# Computed minimum direct gap and formation energy for crystals of four elements

Calculated with r2SCAN in VASP 6.6.1, the minimum direct gap and formation energy of 10 crystals of four elements are summarized in the following table. The mean atomic mass is not a calculated quantity but follows directly from the chemical formula.

```
crystal	minimum direct gap (eV)	formation energy (eV/atom)	mean atomic mass (u)
Ba2TiSiO6 (Fm-3m)	2.62	-3.1686	44.66
MgSnTeSe (Ima2)	0.53	-0.6369	87.40
AlInAsP (Cm)	1.57	-0.5114	61.92
Sr2TlAsI2 (P-6m2)	0.70	-1.3704	118.06
Na2TaNbO6 (P4mm)	3.01	-2.8392	41.58
CsScHf2O6 (Amm2)	4.19	-3.3729	63.08
AlGa2In3Sb6 (C222)	0.30	-0.2276	103.45
CdPbTeSe (P3m1)	1.38	-0.4789	131.55
HfTi2SiC4 (P3m1)	1.18	-0.3444	43.79
NaLaSn2O6 (I-42m)	2.76	-2.3684	49.53
```

Crystals with a larger minimum direct gap tend to have a lower formation energy. Exceptions do occur. AlInAsP has a larger minimum direct gap than Sr2TlAsI2 (1.57 eV against 0.70 eV), yet its formation energy is higher (−0.5114 eV/atom against −1.3704 eV/atom). Separating the 4 crystals that contain oxygen from the rest gives mean minimum direct gaps of 3.15 eV and 0.94 eV, respectively. The minimum direct gap ranges from 0.30 eV for AlGa2In3Sb6 to 4.19 eV for CsScHf2O6.